### Longitudinal speed of sound, transverse speed of sound, elastic constant C44 and mean nearest-neighbour distance for a set of crystals of space group I-4m2

Set out below are the longitudinal speed of sound, transverse speed of sound, elastic constant C44 and mean nearest-neighbour distance of 11 crystals of space group I-4m2. Every value was calculated with MACE, using MACE-MPA-0.

| crystal | longitudinal speed of sound (km/s) | transverse speed of sound (km/s) | C44 (GPa) | mean nearest-neighbour distance (Å) |
|---|---|---|---|---|
| CuAg2Sn | 3.1 | 1.2 | 20 | 2.91 |
| CdHgTeSe | 2.9 | 1.4 | 20 | 2.76 |
| SrNiWAs2 | 3.7 | 1.8 | 18 | 2.65 |
| AlGa2As3 | 5.0 | 2.7 | 47 | 2.48 |
| Si2Sn | 5.3 | 2.8 | 35 | 2.51 |
| LaGdV2O8 | 5.8 | 2.8 | 37 | 1.86 |
| Na2LaNdO4 | 5.3 | 2.9 | 46 | 2.42 |
| MnFeNi2 | 5.8 | 3.3 | 116 | 2.51 |
| ZrNbGe2O8 | 7.3 | 3.8 | 68 | 1.83 |
| Al3AsP2 | 7.3 | 3.9 | 58 | 2.40 |
| Si3GeC2 | 7.8 | 4.2 | 70 | 1.99 |

In most cases, the crystal with the higher transverse speed of sound of a given pair is also the one with the higher longitudinal speed of sound. Compare Na2LaNdO4 with LaGdV2O8. With 2.9 km/s against 2.8 km/s, Na2LaNdO4 has a higher transverse speed of sound, yet its longitudinal speed of sound of 5.3 km/s is lower than the 5.8 km/s of LaGdV2O8. The extremes of longitudinal speed of sound are found in Si3GeC2 (7.8 km/s) and CdHgTeSe (2.9 km/s). It should be borne in mind that such calculations say nothing about whether every one of these crystals can be synthesised. Some are purely hypothetical.